The table below gives the density of states near the Fermi level, transverse speed of sound and elastic constant C11 of 14 crystals that contain tin, calculated with PBEsol in the unnamed code. Of the quantities tabulated, only the mean atomic mass is obtained from the formula rather than calculated.

<table>
<tr><th>crystal</th><th>DOS within 0.2 eV of the Fermi level (states/eV per atom)</th><th>mean atomic mass (u)</th><th>transverse speed of sound (km/s)</th><th>C11 (GPa)</th></tr>
<tr><td>InAu2SnSb (P3m1)</td><td>0.437</td><td>149.85</td><td>0.8</td><td>83</td></tr>
<tr><td>AgPdSn2 (P-3m1)</td><td>0.353</td><td>112.93</td><td>1.6</td><td>112</td></tr>
<tr><td>CuAuSn2 (P-6m2)</td><td>0.339</td><td>124.48</td><td>1.7</td><td>121</td></tr>
<tr><td>CuAuSn2 (P-3m1)</td><td>0.321</td><td>124.48</td><td>1.8</td><td>123</td></tr>
<tr><td>NiSn2 (P-3m1)</td><td>0.412</td><td>98.70</td><td>1.8</td><td>100</td></tr>
<tr><td>CuPdSn2 (P-3m1)</td><td>0.335</td><td>101.85</td><td>2.0</td><td>134</td></tr>
<tr><td>InNiSn (half-Heusler)</td><td>0.368</td><td>97.41</td><td>2.3</td><td>159</td></tr>
<tr><td>GeSn (zinc blende)</td><td>0.047</td><td>95.67</td><td>2.4</td><td>82</td></tr>
<tr><td>GeSn (wurtzite)</td><td>0.044</td><td>95.67</td><td>2.4</td><td>100</td></tr>
<tr><td>SnSF2 (P4/mmm)</td><td>0.862</td><td>47.19</td><td>3.0</td><td>178</td></tr>
<tr><td>V6SiSn (Pm-3)</td><td>1.416</td><td>56.56</td><td>3.1</td><td>285</td></tr>
<tr><td>Si7Sn3 (R3m)</td><td>0.071</td><td>55.27</td><td>3.3</td><td>125</td></tr>
<tr><td>Zr2SnC (P6_3/mmc)</td><td>0.390</td><td>78.29</td><td>3.5</td><td>247</td></tr>
<tr><td>Ba2RuSnO6 (Fm-3m)</td><td>0.449</td><td>59.04</td><td>3.5</td><td>299</td></tr>
</table>

As a rule, though not without exceptions, the crystals with a higher mean atomic mass are those with a lower transverse speed of sound. An exception is Zr2SnC compared with SnSF2: although the mean atomic mass of Zr2SnC is higher (78.29 u against 47.19 u), its transverse speed of sound is higher (3.5 km/s against 3.0 km/s). The 3 crystals that contain gold have a mean transverse speed of sound of 1.4 km/s, against 2.6 km/s for the rest.